Crystals that contain tellurium: calculated longitudinal speed of sound, transverse speed of sound and volume per atom

Using MACE-MPA-0+D3(BJ) in MACE, we calculate the longitudinal speed of sound, transverse speed of sound and volume per atom for each of 11 crystals that contain tellurium. The table shows the values. Calculations of this kind do not show whether all of these crystals can be made, and some exist only on paper.

| crystal | longitudinal speed of sound (km/s) | transverse speed of sound (km/s) | volume per atom (Å³) |
|---|---|---|---|
| Hg7Te5S2 (Cm) | 2.7 | 1.2 | 32.499 |
| NbAg3Te3Se (R3m) | 2.7 | 1.4 | 30.443 |
| ZnHgTeSe (R3m) | 3.1 | 1.4 | 28.856 |
| Cd4TeSe2S (Cm) | 3.3 | 1.5 | 29.453 |
| HgZnTe2 (R3m) | 3.1 | 1.5 | 31.828 |
| Cu2HgSiTe4 (I-42m) | 3.5 | 1.7 | 27.745 |
| NaLaTe2 (R-3m) | 3.2 | 1.9 | 33.016 |
| Cd3Te3O10 (P2_1) | 3.8 | 1.9 | 14.804 |
| Zn3Te2S (Cmc2_1) | 4.0 | 2.0 | 25.063 |
| Mg2SnTe3 (Immm) | 3.8 | 2.2 | 27.284 |
| NbCu3Te2S2 (Cmm2) | 3.7 | 2.2 | 22.482 |

- As a tendency, the table pairs a larger volume per atom with a lower longitudinal speed of sound.
- NaLaTe2 and NbAg3Te3Se go against this tendency: NaLaTe2 has the larger volume per atom (33.016 Å³ against 30.443 Å³), yet its longitudinal speed of sound is higher, 3.2 km/s against 2.7 km/s.
- Of all entries, NaLaTe2 shows the largest volume per atom (33.016 Å³) and Cd3Te3O10 the smallest volume per atom (14.804 Å³).